## Calculated density and volume per atom of crystals of space group P4/nmm

Listed here are 12 crystals of space group P4/nmm together with their density and volume per atom, which were computed with PBE using VASP.

```
crystal   density (g/cm³)  volume per atom (Å³)
HfTaC2               13.5                  11.8
Hf2CN                13.1                  12.1
TiNi                  6.4                  13.7
CuW                  14.3                  14.4
Al4CuRu               4.5                  16.6
LaIr2Si2             10.8                  17.8
NdFeSi                6.7                  18.9
LaClO                 5.3                  19.9
EuZn2Ge2              7.1                  20.0
LiZnSb                5.1                  21.1
Sr2SeS                4.0                  29.6
CsLiBrCl              3.3                  32.3
```

There is a general tendency for the density to be lower in crystals whose volume per atom is larger. EuZn2Ge2 and Al4CuRu go against this: EuZn2Ge2 has the larger volume per atom of the two (20.0 Å³ against 16.6 Å³), yet its density is higher (7.1 g/cm³ against 4.5 g/cm³).

Although EuZn2Ge2 has the larger volume per atom, it is the denser of the two because its atoms are heavier on average, at 86 u against 45 u for Al4CuRu. Density is the mean atomic mass divided by the volume per atom, so this difference in mass accounts for the result. Another case of this kind is found in LaIr2Si2 and TiNi. At 17.8 Å³, the volume per atom of LaIr2Si2 is larger than the 13.7 Å³ of TiNi, but the density of LaIr2Si2, 10.8 g/cm³, is higher than the 6.4 g/cm³ of TiNi. The higher density of LaIr2Si2 compared with TiNi, despite its larger volume per atom, follows from its heavier atoms: the mean atomic mass is 116 u for LaIr2Si2 and 53 u for TiNi. Since density is mean atomic mass over volume per atom, the heavier atoms outweigh the extra room they take up. The volume per atom ranges from 11.8 Å³ for HfTaC2 up to 32.3 Å³ for CsLiBrCl.